Calculated band gap, formation energy and density of 16 crystals of three elements are given below. Method: vdW-DF2. Program: SIESTA. Unlike the other values, the mean atomic mass is not computed. It is derived from the formula.

```json
[
  {"crystal": "K7LiS4 (P-43m)", "mean atomic mass (u)": 34.07, "band gap (eV)": 2.03, "formation energy (eV/atom)": -1.42, "density (g/cm³)": 1.7},
  {"crystal": "MgCN2 (R-3m)", "mean atomic mass (u)": 16.08, "band gap (eV)": 3.55, "formation energy (eV/atom)": -0.92, "density (g/cm³)": 2.3},
  {"crystal": "Ca3ZnO4 (P-43m)", "mean atomic mass (u)": 31.20, "band gap (eV)": 2.36, "formation energy (eV/atom)": -2.88, "density (g/cm³)": 3.0},
  {"crystal": "SiGeO4 (C222_1)", "mean atomic mass (u)": 27.45, "band gap (eV)": 3.49, "formation energy (eV/atom)": -2.09, "density (g/cm³)": 3.2},
  {"crystal": "SnSiO4 (C222_1)", "mean atomic mass (u)": 35.13, "band gap (eV)": 2.25, "formation energy (eV/atom)": -1.99, "density (g/cm³)": 3.6},
  {"crystal": "CaWS4 (I4_1/a)", "mean atomic mass (u)": 58.69, "band gap (eV)": 0.87, "formation energy (eV/atom)": -1.34, "density (g/cm³)": 3.7},
  {"crystal": "Zn2P2O7 (C2/m)", "mean atomic mass (u)": 27.70, "band gap (eV)": 3.46, "formation energy (eV/atom)": -2.08, "density (g/cm³)": 4.0},
  {"crystal": "Mg3Zn5O8 (Cm)", "mean atomic mass (u)": 32.99, "band gap (eV)": 1.77, "formation energy (eV/atom)": -2.23, "density (g/cm³)": 4.0},
  {"crystal": "Mg3Zn5O8 (Amm2)", "mean atomic mass (u)": 32.99, "band gap (eV)": 1.76, "formation energy (eV/atom)": -2.23, "density (g/cm³)": 4.1},
  {"crystal": "LiY6In (P-6m2)", "mean atomic mass (u)": 81.90, "band gap (eV)": 0.00, "formation energy (eV/atom)": -0.01, "density (g/cm³)": 4.4},
  {"crystal": "In2Si2O7 (C2/m)", "mean atomic mass (u)": 36.16, "band gap (eV)": 2.11, "formation energy (eV/atom)": -2.28, "density (g/cm³)": 4.6},
  {"crystal": "TiPbBr6 (R3)", "mean atomic mass (u)": 91.81, "band gap (eV)": 1.27, "formation energy (eV/atom)": -1.58, "density (g/cm³)": 4.6},
  {"crystal": "TaNbO5 (Pmc2_1)", "mean atomic mass (u)": 50.55, "band gap (eV)": 2.55, "formation energy (eV/atom)": -3.01, "density (g/cm³)": 4.8},
  {"crystal": "Ta3RhO8 (P2/m)", "mean atomic mass (u)": 64.48, "band gap (eV)": 0.00, "formation energy (eV/atom)": -2.68, "density (g/cm³)": 8.4},
  {"crystal": "TiTaC2 (R-3m)", "mean atomic mass (u)": 63.21, "band gap (eV)": 0.00, "formation energy (eV/atom)": -0.83, "density (g/cm³)": 9.2},
  {"crystal": "ZrTaC2 (R-3m)", "mean atomic mass (u)": 74.05, "band gap (eV)": 0.00, "formation energy (eV/atom)": -0.84, "density (g/cm³)": 9.7}
]
```

Mean band gap: 0.64 eV for the 4 crystals that contain tantalum, 2.08 eV for the rest. In most cases, the larger the band gap, the lower the mean atomic mass. Compare TaNbO5 and Mg3Zn5O8 (Cm): band gap 2.55 eV against 1.77 eV, mean atomic mass 50.55 u against 32.99 u. Here the larger band gap comes with a mean atomic mass that is higher.